Listed below are 12 crystals of space group R-3, each with its elastic constant C33, bulk modulus and longitudinal speed of sound, all calculated with PET-OMAD-S as implemented in UPET.

```
crystal    C33 (GPa)  bulk modulus (GPa)  longitudinal speed of sound (km/s)
In6MoO12         272               157.7                                 5.9
Li2NbSbO6        248               140.3                                 7.1
TiNbAl10         213                94.1                                 7.1
CdTiO3           205               162.7                                 6.2
CaTiO3           198               142.3                                 7.7
AlInS3           139                87.6                                 5.8
MgTiS3           114                76.8                                 6.3
LiTaO3           111                88.0                                 4.3
AlInSe3          111                70.9                                 4.4
CaCdC2O6          91                89.8                                 5.9
KSbO3             84                67.8                                 5.0
AlInTe3           73                51.1                                 3.4
```

As a rule, though with some exceptions, the crystals with a higher elastic constant C33 are also those with a higher longitudinal speed of sound. In6MoO12 departs from this trend. Its elastic constant C33 is higher than that of CaTiO3 (272 GPa against 198 GPa), yet its longitudinal speed of sound is lower (5.9 km/s against 7.7 km/s).

Of the crystals listed, CaTiO3 has the highest longitudinal speed of sound, at 7.7 km/s, and AlInTe3 the lowest longitudinal speed of sound, at 3.4 km/s. The mean longitudinal speed of sound is 6.8 km/s among the 4 crystals that contain titanium and 5.2 km/s among those that do not.